**Computed elastic constant C13, elastic constant C44, elastic constant C33 and density of selected crystals of space group P4/mmm**

We calculated the elastic constant C13, elastic constant C44, elastic constant C33 and density of 7 crystals of space group P4/mmm with PBE, using SIESTA. The table shows the results.

| crystal | C13 (GPa) | C44 (GPa) | C33 (GPa) | density (g/cm³) |
|---|---|---|---|---|
| ScH2F | 8 | 13.8 | 258 | 1.78 |
| SrLi4S2Br2 | 16 | 9.4 | 44 | 2.59 |
| TiAl6W | 53 | 101.4 | 262 | 5.27 |
| Cr2FeRuN | 163 | 143.7 | 560 | 8.46 |
| LiHgO | 25 | 22.0 | 276 | 9.12 |
| NbCoRu2 | 215 | 170.6 | 347 | 10.55 |
| NiRu | 204 | 172.8 | 325 | 10.69 |

- The highest density belongs to NiRu, at 10.69 g/cm³, while ScH2F has the lowest, at 1.78 g/cm³.
- Crystals with a higher elastic constant C44 mostly have a higher density as well.
- Compared with SrLi4S2Br2, ScH2F has a higher elastic constant C44 (13.8 GPa against 9.4 GPa) but a lower density (1.78 g/cm³ against 2.59 g/cm³), which runs against the trend.
- On average, the density is 9.90 g/cm³ for the 3 crystals that contain ruthenium and 4.69 g/cm³ for the rest.

PBE usually gives volumes slightly larger than measured, and so densities slightly too low.